The table below lists the distance to the site's neighbours, substitution energy and change in volume per atom of 12 zinc-doped crystals, all calculated with PET-OMat-S+D3(BJ) in UPET 0.3.1.

```json
[
  {"crystal": "Mg2Ge", "crystal structure": "antifluorite", "defect": "Zn-doped, cell of 24 atoms", "mean distance to neighbours (Å)": 2.70, "substitution energy (eV)": 0.66, "change in volume (%)": -1.15},
  {"crystal": "Mg3Te2Se", "crystal structure": "Imm2", "defect": "Zn-doped, cell of 30 atoms", "mean distance to neighbours (Å)": 2.61, "substitution energy (eV)": 0.98, "change in volume (%)": -0.95},
  {"crystal": "CoSi", "crystal structure": "P2_13", "defect": "Zn-doped, cell of 32 atoms", "mean distance to neighbours (Å)": 2.55, "substitution energy (eV)": 1.25, "change in volume (%)": 0.74},
  {"crystal": "InSe", "crystal structure": "P-6m2", "defect": "Zn-doped, cell of 32 atoms", "mean distance to neighbours (Å)": 2.53, "substitution energy (eV)": 0.40, "change in volume (%)": -1.31},
  {"crystal": "CdCl2", "crystal structure": "R-3m", "defect": "Zn-doped, cell of 36 atoms", "mean distance to neighbours (Å)": 2.50, "substitution energy (eV)": 0.11, "change in volume (%)": -1.25},
  {"crystal": "AlGa5As6", "crystal structure": "P3m1", "defect": "Zn-doped, cell of 36 atoms", "mean distance to neighbours (Å)": 2.44, "substitution energy (eV)": 0.51, "change in volume (%)": -0.18},
  {"crystal": "Ga2SeS", "crystal structure": "P-6m2", "defect": "Zn-doped, cell of 32 atoms", "mean distance to neighbours (Å)": 2.43, "substitution energy (eV)": 0.76, "change in volume (%)": -0.61},
  {"crystal": "CdHgSeS", "crystal structure": "R3m", "defect": "Zn-doped, cell of 28 atoms", "mean distance to neighbours (Å)": 2.43, "substitution energy (eV)": -0.29, "change in volume (%)": -1.75},
  {"crystal": "CaLu2S4", "crystal structure": "spinel", "defect": "Zn-doped, cell of 28 atoms", "mean distance to neighbours (Å)": 2.42, "substitution energy (eV)": 2.82, "change in volume (%)": -3.13},
  {"crystal": "InBP2", "crystal structure": "P-4m2", "defect": "Zn-doped, cell of 32 atoms", "mean distance to neighbours (Å)": 2.40, "substitution energy (eV)": -1.42, "change in volume (%)": 3.17},
  {"crystal": "GaInAsP", "crystal structure": "P3m1", "defect": "Zn-doped, cell of 36 atoms", "mean distance to neighbours (Å)": 2.39, "substitution energy (eV)": 0.14, "change in volume (%)": -1.48},
  {"crystal": "YAlN2", "crystal structure": "R-3m", "defect": "Zn-doped, cell of 28 atoms", "mean distance to neighbours (Å)": 2.31, "substitution energy (eV)": 3.81, "change in volume (%)": -2.41}
]
```

Within this table, knowing the change in volume per atom doesn't help much in guessing the substitution energy. Zn-doped YAlN2 has the highest substitution energy in the table at 3.81 eV, and Zn-doped InBP2 the lowest at -1.42 eV.